# Poisson's ratio, elastic constant C11, Debye temperature and elastic constant C13 of crystals of three elements

Each row is one of 9 crystals of three elements, with its Poisson's ratio, elastic constant C11, Debye temperature and elastic constant C13 as calculated with PET-OMat-S in UPET.

```
crystal   structure  Poisson's ratio  C11 (GPa)  elastic Debye temperature (K)  C13 (GPa)
BeFeCo2      P4/mmm           0.2588      317.2                         550.56     130.91
Fe3RuSi4         R3           0.2634      367.2                         606.71     122.49
Zr3Hf2N5     I4/mmm           0.2721      408.7                         531.40     115.98
Sc4GaN5        I4/m           0.2290      342.3                         762.22     112.48
Zn4CdO5       I-4m2           0.3656      183.5                         353.16     107.01
In2Ni2Au       P3m1           0.3591      146.2                         229.41      64.73
Cu2PI          R-3m           0.3521      109.9                         222.74      45.18
Al6As5P        P3m1           0.2543      131.3                         402.67      34.23
CdSnSb2        P3m1           0.3442       56.9                         152.08      17.96
```

On the whole, Debye temperature and elastic constant C11 go up together, in the sense that crystals whose Debye temperature is higher mostly have a higher elastic constant C11. Take Sc4GaN5 and Zr3Hf2N5, though. The Debye temperature of Sc4GaN5 is higher, 762.22 K to 531.40 K, but its elastic constant C11, at 342.3 GPa, is lower than the 408.7 GPa of Zr3Hf2N5. Of all the crystals here, Sc4GaN5 gives the highest Debye temperature, 762.22 K, and CdSnSb2 the lowest Debye temperature, 152.08 K.